### Films with (100) faces: calculated ionisation energy, electron affinity and band gap

We consider 9 films with (100) faces. Their ionisation energy, electron affinity and band gap were calculated at the optB88-vdW level with SIESTA and are listed in the table. All structures used here were relaxed beforehand with r2SCAN.

```json
[
  {"crystal": "YClO(100)", "crystal structure": "P4/nmm", "film": "3.9 Å", "ionisation energy (eV)": 7.381, "electron affinity (eV)": 2.21, "band gap (eV)": 5.18},
  {"crystal": "LaZnSbO(100)", "crystal structure": "P4/nmm", "film": "8.4 Å", "ionisation energy (eV)": 2.938, "electron affinity (eV)": 2.33, "band gap (eV)": 0.61},
  {"crystal": "LiC(100)", "crystal structure": "Immm", "film": "7.3 Å", "ionisation energy (eV)": 6.073, "electron affinity (eV)": 2.59, "band gap (eV)": 3.48},
  {"crystal": "AlGa2Sb3(100)", "crystal structure": "Imm2", "film": "4.3 Å", "ionisation energy (eV)": 4.906, "electron affinity (eV)": 3.73, "band gap (eV)": 1.18},
  {"crystal": "Sr2TiSnO6(100)", "crystal structure": "P4/mbm", "film": "11.3 Å", "ionisation energy (eV)": 6.187, "electron affinity (eV)": 3.87, "band gap (eV)": 2.31},
  {"crystal": "Ge(100)", "crystal structure": "P4_32_12", "film": "8.9 Å, H-capped", "ionisation energy (eV)": 5.114, "electron affinity (eV)": 3.95, "band gap (eV)": 1.16},
  {"crystal": "AlIn2As3(100)", "crystal structure": "I-4m2", "film": "10.5 Å", "ionisation energy (eV)": 5.021, "electron affinity (eV)": 4.10, "band gap (eV)": 0.93},
  {"crystal": "Mg2Cd2HgTeSe4(100)", "crystal structure": "C2", "film": "4.8 Å", "ionisation energy (eV)": 5.838, "electron affinity (eV)": 4.44, "band gap (eV)": 1.40},
  {"crystal": "AlGa4As5(100)", "crystal structure": "Imm2", "film": "6.0 Å", "ionisation energy (eV)": 5.177, "electron affinity (eV)": 4.77, "band gap (eV)": 0.41}
]
```

Crystals with a higher ionisation energy tend to have a larger band gap as well, although the trend is not strict. AlGa4As5(100) runs against this trend. Its ionisation energy is higher than that of AlGa2Sb3(100) (5.177 eV against 4.906 eV), yet its band gap is smaller (0.41 eV against 1.18 eV). A mean band gap of 0.84 eV is found for the 3 crystals that contain aluminium, compared with 2.36 eV for the rest. The band gap ranges from 0.41 eV for AlGa4As5(100) to 5.18 eV for YClO(100).